Computed minimum direct gaps of selected crystals that contain magnesium

Values of minimum direct gaps were computed with HSE03 in the unnamed plane-wave code for 8 crystals that contain magnesium. They are listed below. The crystal structures had been relaxed with r2SCAN before these calculations. The column of mean atomic mass is derived from the formula of each crystal rather than calculated. The calculations say nothing about whether all of these crystals can be made, and some of them exist only on paper.

| crystal | structure | mean atomic mass (u) | minimum direct gap (eV) |
|---|---|---|---|
| MgSc2HfO6 | P-3m1 | 38.87 | 4.8 |
| Mg3Al2SnO8 | Cm | 26.68 | 4.5 |
| Mg2ZnCdO4 | P4/mmm | 36.30 | 3.7 |
| MgHfAl2O6 | P-3m1 | 35.28 | 3.6 |
| MgHfIn2O6 | P-3m1 | 52.84 | 2.7 |
| SrMg2AsP | P4mm | 48.43 | 2.2 |
| MgCd2Se3 | Cmc2_1 | 81.01 | 2.0 |
| Sr2MgTeO6 | P4/mmm | 42.31 | 0.6 |

With 4.8 eV, MgSc2HfO6 has the largest minimum direct gap in the table, while Sr2MgTeO6 has the smallest, 0.6 eV. For most crystals in the table, a larger minimum direct gap corresponds to a lower mean atomic mass. This does not hold for MgSc2HfO6 and MgHfAl2O6: MgSc2HfO6 has the larger minimum direct gap of the two, 4.8 eV compared with 3.6 eV, while its mean atomic mass of 38.87 u is higher than the 35.28 u of MgHfAl2O6.